Table of density of states near the Fermi level and work function for films with (10-11) faces

Calculations with LDA in VASP supplied the density of states near the Fermi level and work function of the 10 films with (10-11) faces shown in the table. Before these calculations, the structures had been relaxed using PBEsol.

```
crystal,crystal structure,film,DOS within 0.2 eV of the Fermi level (states/eV per atom),work function (eV)
CoRh(10-11),R-3m,9.0 Å,1.545,5.2
FeSn(10-11),–,"8 Å, Sn at the surface",1.106,4.7
Fe4Sn3Pb(10-11),–,"8 Å, Pb at the surface",1.091,4.4
BaTl2(10-11),P6_3/mmc,8.0 Å,0.760,3.4
Ta2VN3(10-11),P-62m,7.2 Å,0.518,4.2
Li3Ga2(10-11),R-3m,10.9 Å,0.272,3.2
MgB2(10-11),–,"11 Å, Mg at the surface",0.272,3.8
Mg3Sc2B10(10-11),–,"11 Å, Sc at the surface",0.253,4.0
Mg3Al2B10(10-11),–,"11 Å, Al at the surface",0.248,4.6
Mg3Au2B10(10-11),–,"11 Å, Au at the surface",0.175,4.9
```

CoRh(10-11) shows the highest density of states near the Fermi level in the table (1.545 states/eV per atom), while Mg3Au2B10(10-11) shows the lowest density of states near the Fermi level (0.175 states/eV per atom). In these crystals, the work function and the density of states near the Fermi level do not appear to be related in any clear way. A mean density of states near the Fermi level of 0.237 states/eV per atom applies to the 4 crystals that contain boron, while the rest average 0.882 states/eV per atom.